## Calculated band gap, volume per atom and density for crystals of space group P3

The table below lists the band gap, volume per atom and density of 15 crystals of space group P3. All values were calculated with r2SCAN in VASP.

```
crystal	band gap (eV)	volume per atom (Å³)	density (g/cm³)
Ta2NbN3	0.00	11.426	12.0
Ca3Ag3AsP2	0.00	20.442	5.2
Zr2HfW3N6	0.00	11.665	11.8
Ta3Nb3CN2	0.00	13.540	11.7
Ta2WN3	0.00	11.260	14.4
WSi2GeO8	0.00	17.901	3.4
Ta3W3C2N	0.00	13.005	16.1
Si2GeSnSe8	0.15	37.145	3.3
GaIn4BN6	0.61	12.882	6.7
AlGaIn4N6	0.80	13.920	6.4
Si2GeSnS8	1.25	31.077	2.2
Mg6Te4SeS	2.62	30.280	3.5
Si2SbAs3O14	3.24	13.331	3.9
Ti2GeSnO8	4.28	22.747	2.5
ZrTiSi2O8	4.70	19.370	2.3
```

- Among these crystals the volume per atom is largest for Si2GeSnSe8 and smallest for Ta2WN3, with values of 37.145 Å³ and 11.260 Å³.
- The volume per atom and the density tend to run in opposite directions here. Where the volume per atom is larger, the density is mostly lower.
- Compare Mg6Te4SeS with ZrTiSi2O8: the volume per atom of Mg6Te4SeS is larger (30.280 Å³ against 19.370 Å³), while its density is higher (3.5 g/cm³ against 2.3 g/cm³). This runs against the tendency.
- For Mg6Te4SeS, the larger volume per atom would by itself give a lower density than for ZrTiSi2O8. Its atoms, however, are heavier on average (63.9 u against 26.9 u), and this is what makes Mg6Te4SeS the denser of the two.
- Comparing Ca3Ag3AsP2 with WSi2GeO8 gives one more exception: Ca3Ag3AsP2 has a larger volume per atom, 20.442 Å³ against 17.901 Å³, yet a higher density, 5.2 g/cm³ against 3.4 g/cm³.
- The higher density of Ca3Ag3AsP2 compared with WSi2GeO8, despite its larger volume per atom, comes from the mass of its atoms: on average they weigh 64.5 u, against 36.7 u for WSi2GeO8.